**Screening of point defects in crystals that contain iron by density of states near the Fermi level and maximum atomic spin moment**

For this screening we calculated the density of states near the Fermi level and maximum atomic spin moment of 12 point defects in crystals that contain iron using r2SCAN as implemented in VASP, and the results are collected in the table. Before these calculations, all structures had been relaxed with PBEsol.

```
crystal	crystal structure	defect	DOS within 0.4 eV of the Fermi level (states/eV per atom)	max. spin moment of an atom (μB)
FeAg3C6N6	P-31m	B-doped, cell of 32 atoms	0.161	0.817
Fe	hcp	Zn-doped, cell of 36 atoms	0.977	2.625
RbFe2Bi2	I4/mmm	25% Sb	0.450	2.649
Fe6Ge2B	P-62m	Ge vacancy, cell of 26 atoms	0.524	2.684
Fe3Ge2	P-6m2	16.7% Al	0.560	2.728
Fe7CoNi6	P4/mmm	16.7% Cu	0.628	2.886
FeNi3	Cu3Au type	Cr-doped, cell of 32 atoms	0.685	3.141
Li3Fe3TeO8	R-3m	12.5% P	0.263	3.177
SrFeO2	P4/mmm	Bi-doped, cell of 32 atoms	0.245	3.534
Ba2NbFeO6	P4/mmm	16.7% N	0.218	3.574
LaFeO3	Pnma	N-doped, cell of 40 atoms	0.322	3.590
FePd3	Cu3Au type	Mn-doped, cell of 32 atoms	0.693	4.059
```

In this table, the density of states near the Fermi level and the maximum atomic spin moment show no clear relation to each other. The mean maximum atomic spin moment is 3.469 μB among the 4 crystals that contain oxygen and 2.699 μB among the rest.